The table lists the change in volume per atom, density of states near the Fermi level and distance to the site's neighbours of 10 lutetium-doped crystals. All values were calculated with PBEsol in VASP.

```
crystal      crystal structure                                                             defect  change in volume (%)  DOS within 0.4 eV of the Fermi level (states/eV per atom)  mean distance to neighbours (Å)
TaSi4C5                   P3m1                                         Lu-doped, cell of 40 atoms                  1.15                                                       0.16                            2.182
Nb                         bcc                                         Lu-doped, cell of 32 atoms                  1.14                                                       1.42                            2.926
ScCd3                 P6_3/mmc                                         Lu-doped, cell of 24 atoms                  1.01                                                       0.56                            3.115
ZrAl3               Cu3Au type                                         Lu-doped, cell of 32 atoms                  0.66                                                       0.41                            2.895
CeMo2Si2C                 Cmmm  Lu-doped, +1% biaxial strain in the (110) plane, cell of 24 atoms                 -0.31                                                       0.88                            2.586
La3Al               Cu3Au type                                         Lu-doped, cell of 32 atoms                 -0.66                                                       1.13                            3.400
YMg2B6                    Cmmm                                         Lu-doped, cell of 36 atoms                 -0.78                                                       0.20                            2.566
CaGaAgSb2                 P3m1                                         Lu-doped, cell of 30 atoms                 -1.22                                                       0.30                            3.408
BaSrBi6                 P4/mmm                                         Lu-doped, cell of 32 atoms                 -1.35                                                       0.55                            3.430
La2InRu6Si3               Pmm2                                         Lu-doped, cell of 24 atoms                 -1.60                                                       0.85                            3.432
```

In most cases, a larger change in volume per atom goes with a smaller distance to the site's neighbours. Compare Lu-doped ScCd3 with Lu-doped YMg2B6. The change in volume per atom is larger for Lu-doped ScCd3 (1.01 %) than for Lu-doped YMg2B6 (-0.78 %). Still, the distance to the site's neighbours of Lu-doped ScCd3 is larger, at 3.115 Å against 2.566 Å. At the top of the range in change in volume per atom stands Lu-doped TaSi4C5, with 1.15 %. At the bottom stands Lu-doped La2InRu6Si3, with -1.60 %. For Lu-doped TaSi4C5 and Lu-doped Nb, the change in volume per atom is nearly the same, 1.15 % against 1.14 %. The distance to the site's neighbours differs clearly, 2.182 Å against 2.926 Å.